This table covers 13 point defects in crystals that contain molybdenum. For each one it gives the maximum shift of a host atom and outward shift of the neighbours. We calculated these with EAM, using LAMMPS.

| crystal | crystal structure | defect | max. shift of a host atom (Å) | mean outward shift of neighbours (Å) |
|---|---|---|---|---|
| W3Mo5 | Pmmm | W vacancy (next to 6 Mo and 2 W), cell of 31 atoms | 0.086 | -0.06 |
| TiMo6 | C2/m | Mo vacancy (next to 8 Mo), cell of 27 atoms | 0.084 | -0.06 |
| W6Mo | C2/m | W vacancy (next to 2 Mo and 6 W), cell of 27 atoms | 0.077 | -0.05 |
| W2Mo | P-3m1 | W vacancy, cell of 26 atoms | 0.070 | -0.05 |
| TaW6Mo | R-3m | Mo vacancy, cell of 31 atoms | 0.064 | -0.05 |
| WMo7 | Im-3m | Mo vacancy (next to 8 Mo), cell of 31 atoms | 0.063 | -0.05 |
| TaMo3 | R-3m | Ta vacancy, cell of 31 atoms | 0.057 | -0.05 |
| AgMo3 | P2/m | Mo-on-Ag antisite, cell of 24 atoms | 0.049 | -0.02 |
| TiMo8 | I4/mmm | Ti-on-Mo antisite (next to 6 Mo and 2 Ti), cell of 27 atoms | 0.027 | 0.01 |
| TaMo | R-3m | Mo-on-Ta antisite (next to 2 Mo and 6 Ta), cell of 32 atoms | 0.023 | 0.00 |
| Pt6WMo2 | C2/m | W-on-Mo antisite, cell of 27 atoms | 0.011 | 0.01 |
| W3Mo2 | I4/mmm | Mo-on-W antisite (next to 8 W), cell of 25 atoms | 0.007 | 0.00 |
| WMo3 | P4/mmm | Mo-on-W antisite, cell of 32 atoms | 0.006 | 0.00 |

The outward shift of the neighbours and the maximum shift of a host atom tend to move in opposite directions. A crystal with a larger outward shift of the neighbours usually has a smaller maximum shift of a host atom. Compare the Ti-on-Mo antisite in TiMo8 with the Mo-on-W antisite in W3Mo2. The outward shift of the neighbours is larger for the Ti-on-Mo antisite in TiMo8 (0.01 Å) than for the Mo-on-W antisite in W3Mo2 (0.00 Å). But the maximum shift of a host atom of the Ti-on-Mo antisite in TiMo8 (0.027 Å) is larger than that of the Mo-on-W antisite in W3Mo2 (0.007 Å).